Calculated band gaps of crystals that contain indium

The table lists the band gaps of 13 crystals that contain indium, calculated with vdW-DF in SIESTA. Each structure was first relaxed with PBEsol. The column of mean atomic mass is taken from the formula alone.

| crystal | structure | band gap (eV) | mean atomic mass (u) |
|---|---|---|---|
| Al3InO6 | R3 | 3.909 | 29.18 |
| AlInO3 | R3c | 2.631 | 37.96 |
| YSc3Ga3In2N9 | P31m | 1.935 | 43.81 |
| Y2ScAl2In3N8 | Pm | 1.547 | 45.83 |
| YScAlInN4 | Pm | 1.114 | 41.46 |
| ScInN2 | P3m1 | 0.719 | 46.95 |
| In4Te2SeS | Cm | 0.280 | 103.19 |
| GaInN2 | P3m1 | 0.200 | 53.14 |
| AlInSe3 | C2/m | 0.188 | 75.74 |
| InAlN2 | P3m1 | 0.164 | 42.45 |
| In3Ag5Sb4 | Pmm2 | 0.000 | 114.24 |
| YSc3Ga3In2As9 | P31m | 0.000 | 74.27 |
| Ga2In2Sb2AsP | Cm | 0.000 | 89.81 |

- Where the mean atomic mass is higher, the band gap tends to be smaller.
- The trend fails for ScInN2 against InAlN2. With the higher mean atomic mass (46.95 u against 42.45 u), ScInN2 has the larger band gap (0.719 eV against 0.164 eV).
- For the 6 crystals that contain aluminium, the band gap averages 1.592 eV. For the others it averages 0.448 eV.